**Calculated band gap and effective hole mass for crystals that contain sulfur**

Below you'll find band gap and effective hole mass for 8 crystals that contain sulfur. These are calculated values (TPSS, run in VASP 6.6.1). Structural relaxation was done separately, with PBE+D3(BJ), before any of these values were calculated.

| crystal | band gap (eV) | hole mass (mₑ) |
|---|---|---|
| Al4Se3S (P3m1) | 1.33 | 0.5 |
| InSbS3 (C2/m) | 1.08 | 0.7 |
| ZrHf2S6 (C2/m) | 0.82 | 0.6 |
| InSbS3 (R3m) | 0.78 | 0.7 |
| HfPtS4 (P2/m) | 0.71 | 0.6 |
| BiSbS3 (C2/m) | 0.57 | 1.8 |
| In4Se3S (P3m1) | 0.54 | 0.2 |
| TiSnS4 (P-3m1) | 0.31 | 0.7 |

Of all the crystals listed, BiSbS3 has the largest effective hole mass and In4Se3S the smallest effective hole mass: 1.8 mₑ and 0.2 mₑ, respectively. In this set, knowing the band gap doesn't tell you much about the effective hole mass. The mean effective hole mass is 1.1 mₑ among the 3 crystals that contain antimony and 0.5 mₑ among the remaining ones.